Below are 11 point defects in crystals that contain lanthanum with their density of states near the Fermi level and change in volume per atom. All values were calculated in VASP at the PBEsol level.

```
crystal    crystal structure                                            defect  DOS within 0.4 eV of the Fermi level (states/eV per atom)  change in volume (%)
LaRhGe3                 I4mm                        Ga-doped, cell of 25 atoms                                                       0.32                -0.034
LaIrSi3                 I4mm                                           3.7% Al                                                       0.32                 0.423
LaAl2Ru2B             P4/mmm                                             25% C                                                       0.40                -0.744
LaCeRu4                F-43m                         Y-doped, cell of 24 atoms                                                       1.37                 0.030
LaZn               CsCl type                        In-doped, cell of 32 atoms                                                       0.93                 1.065
LaZnHg2              Heusler                        Cd-doped, cell of 32 atoms                                                       0.41                 0.590
La2Sb                 I4/mmm   10% Ge, +1.6% biaxial strain in the (001) plane                                                       1.19                -0.575
La5Sb3              P6_3/mcm                        Bi-doped, cell of 32 atoms                                                       1.04                 0.385
LaGa2                   Cmmm  25% Y, −2.4% biaxial strain in the (11-20) plane                                                       0.55                -1.192
SrLaCuO4                I4mm                                              5% N                                                       0.30                -0.084
LiLaSb2               P4/nmm                        Ba-doped, cell of 32 atoms                                                       0.30                 1.388
```

Range of change in volume per atom: from -1.192 % for LaGa2 with 25% Y up to 1.388 % for Ba-doped LiLaSb2. In this table the change in volume per atom and the density of states near the Fermi level show no clear relation.